Computed ionisation energy and electron affinity for films that contain oxygen

Here are the ionisation energy and electron affinity I calculated for 9 films that contain oxygen, using HSE06@PBE as implemented in GPAW. The geometries come from an earlier relaxation with PBEsol, not from these calculations.

```
crystal,crystal structure,film,ionisation energy (eV),electron affinity (eV)
Y2O3(11-20),P-3m1,7.3 Å,5.6,1.3
ZrO2(100),P4_2/nmc,5.4 Å,5.9,1.5
ZnO(001),rock salt,12.8 Å,6.5,4.0
ZrHfO4(010),Pmmn,7.1 Å,7.0,1.6
AlInO3(10-10),P6_3/mmc,5.6 Å,7.3,4.1
LiNbO3(0001),R-3,4.7 Å,7.8,1.8
SrMoSnO6(11-20),P312,5.3 Å,8.3,4.9
ZrGeO4(100),Cmmm,9.8 Å,8.9,6.5
GeO2(0001),P3_121,7.6 Å,9.6,5.1
```

- The ionisation energy ranges from 5.6 eV for Y2O3(11-20) up to 9.6 eV for GeO2(0001).
- The ionisation energy follows the electron affinity fairly well, in the sense that crystals whose electron affinity is larger mostly have a higher ionisation energy too.
- Not every pair fits, though. ZnO(001) has an electron affinity of 4.0 eV and ZrHfO4(010) one of 1.6 eV, so ZnO(001) is the one with the larger electron affinity, and still its ionisation energy of 6.5 eV is lower than the 7.0 eV of ZrHfO4(010).